Listed below are 13 films that contain phosphorus with their ionisation energy, band gap and electron affinity. These are calculated values, obtained with PBEsol in SIESTA 5.4.2. For the structures themselves, I relied on an earlier relaxation with PBE.

| crystal | crystal structure | film | ionisation energy (eV) | band gap (eV) | electron affinity (eV) |
|---|---|---|---|---|---|
| Ga3SbAsP(11-20) | P3m1 | 8.2 Å | 4.81 | 0.985 | 3.83 |
| Al3InSb2P2(010) | Cm | 8.4 Å | 5.07 | 1.078 | 3.99 |
| AlIn4SbP4(010) | Cm | 8.4 Å | 5.09 | 1.267 | 3.83 |
| GaInSbP(11-20) | R3m | 4.3 Å | 5.15 | 1.600 | 3.55 |
| Al3B2As3P2(11-20) | R3m | 7.5 Å | 5.21 | 0.812 | 4.40 |
| AlGa5P6(010) | Cm | 11.7 Å | 5.27 | 1.082 | 4.18 |
| GaInAsP(11-20) | R3m | 4.1 Å | 5.29 | 1.796 | 3.49 |
| Ga2In3AsP4(11-20) | R3m | 4.1 Å | 5.37 | 1.826 | 3.54 |
| Ga2PN(11-20) | P3m1 | 3.6 Å | 5.38 | 2.221 | 3.16 |
| Al2GaIn2P5(010) | Cm | 6.0 Å | 5.41 | 0.577 | 4.83 |
| GaP(110) | zinc blende | 3.9 Å | 5.48 | 1.879 | 3.60 |
| MgSnP2(110) | I-42d | 4.2 Å | 5.54 | 1.483 | 4.06 |
| KLi2PS4(100) | I-42m | 13.0 Å | 5.67 | 2.461 | 3.21 |

Of the crystals in the table, KLi2PS4(100) has the largest band gap, at 2.461 eV, and Al2GaIn2P5(010) has the smallest band gap, at 0.577 eV. Crystals with a larger electron affinity tend, on the whole, to have a smaller band gap. For MgSnP2(110) and Ga3SbAsP(11-20) the tendency is reversed. The electron affinity is 4.06 eV for MgSnP2(110) and 3.83 eV for Ga3SbAsP(11-20), while the band gap is 1.483 eV and 0.985 eV, so that the band gap of MgSnP2(110) is larger despite its larger electron affinity. Taking separately the 5 crystals that contain aluminium, I find a mean band gap of 0.963 eV, compared with 1.781 eV for the other crystals.